Here we have 14 sheets that contain selenium, and for each one the density of states near the Fermi level and work function were calculated with r2SCAN, using GPAW. The geometries used here come from an earlier relaxation with PBE+D3(BJ).

| crystal | form | DOS within 0.2 eV of the Fermi level (states/eV per atom) | work function (eV) |
|---|---|---|---|
| ZrSnSe2S2 | single layer | 0.141 | 6.07 |
| HfSnSe4 | 2 layers | 0.161 | 6.05 |
| TiSnSe4 | 2 layers | 0.192 | 5.89 |
| ScNbSe4 | 2 layers | 0.147 | 5.85 |
| NbSe2 | turned 180°, Se over a hollow | 0.841 | 5.72 |
| TaMoSe4 | 2 layers | 0.546 | 5.61 |
| TiSeS | parallel, Se over S | 0.190 | 5.61 |
| TiSe2 | 3 layers | 0.225 | 5.49 |
| TaWSe4 | 2 layers | 0.484 | 5.48 |
| NbWSe4 | single layer | 0.522 | 5.47 |
| TaSnSe4 | 2 layers | 0.384 | 5.42 |
| NbTeSe | 2 layers | 0.937 | 5.09 |
| ZrHfTe2Se2 | 2 layers | 0.147 | 5.03 |
| HfTeSe | 4 layers | 0.137 | 4.85 |

As far as this table goes, the density of states near the Fermi level and the work function have no clear connection.